**Crystals that contain bismuth: density and volume per atom**

Below are 6 crystals that contain bismuth. Their density and volume per atom come from calculations with LDA in VASP. The column with the mean atomic mass needs no calculation. The formula is enough to find it.

\begin{tabular}{lrrrr}
\hline
crystal & structure & density (g/cm³) & mean atomic mass (u) & volume per atom (Å³) \\
\hline
BiSb & WC type & 12.83 & 165.37 & 21.4 \\
BiTe & CsCl type & 9.92 & 168.29 & 28.2 \\
BiO & R3m & 9.18 & 112.49 & 20.3 \\
In2Bi & P6/mmm & 8.98 & 146.21 & 27.0 \\
LiBi & P4/mmm & 8.09 & 107.96 & 22.2 \\
AgBiSCl2 & Cmcm & 6.25 & 83.96 & 22.3 \\
\hline
\end{tabular}

In most cases, a higher density goes with a higher mean atomic mass. There may be exceptions. BiSb does not fit the trend when compared with BiTe. It has the higher density of the two (12.83 g/cm³ and 9.92 g/cm³). However, its mean atomic mass is lower (165.37 u and 168.29 u). The volume per atom is 28.2 Å³ for BiTe. For BiSb it is 21.4 Å³. This larger volume makes BiTe less dense, although its atoms are heavier. Of all the crystals, BiSb has the highest density (12.83 g/cm³). AgBiSCl2 has the lowest density (6.25 g/cm³).